The change in volume per atom and distance to the site's neighbours of point defects in crystals that contain selenium

We collect here the change in volume per atom and distance to the site's neighbours of 15 point defects in crystals that contain selenium. SevenNet-0+D3(BJ) calculations in SevenNet 0.13.0 provide every value.

```
crystal      crystal structure                                                               defect  change in volume (%)  mean distance to neighbours (Å)
ZnSe2                     Pa-3                                           Sb-doped, cell of 24 atoms                 0.841                            2.657
Cu2ZnSnSe4               I-42m                                           As-doped, cell of 40 atoms                 2.165                            2.646
ZrHfSe2S2                 P3m1   Cl-doped, +1% biaxial strain in the (0001) plane, cell of 24 atoms                -0.080                            2.628
BiSb3Te5Se                 R3m                                           Ti-doped, cell of 30 atoms                -1.557                            2.778
Zn4Hg2TeSe5               P3m1                                                             16.7% Tl                 0.879                            2.746
Bi3SbTe5Se                  P1                                           Ti-doped, cell of 30 atoms                -2.102                            2.759
ZrHfSe3S                  P3m1                                           As-doped, cell of 24 atoms                 0.895                            2.663
ZrSnSe4                  P-3m1                                           Ti-doped, cell of 24 atoms                -5.361                            2.572
Ga4In4Se7S                  Pm                                                               25% Pb                 3.955                            2.756
BiSeI                     Pnma                                                               25% As                -0.303                            2.798
Hf2SnSe6                 P-3m1                                            P-doped, cell of 36 atoms                -1.493                            2.572
MoSe2                      R3m                  12.5% Cl, −0.75% biaxial strain in the (0001) plane                 1.038                            2.519
W3MoSe6S2                 P3m1                                                             16.7% Br                 1.659                            2.608
Zn3CdSe4                  Pmm2  Br-doped, +1.2% biaxial strain in the (100) plane, cell of 32 atoms                 0.607                            2.708
MnBi2Te2Se2                 Cm                                           As-doped, cell of 28 atoms                -0.474                            2.850
```

Knowing the distance to the site's neighbours of a crystal here tells little about its change in volume per atom. Ti-doped ZrSnSe4 has the smallest change in volume per atom of the set and Ga4In4Se7S with 25% Pb the largest, with -5.361 % and 3.955 %. The 4 crystals that contain sulfur have a mean change in volume per atom of 1.607 %, the others one of -0.524 %.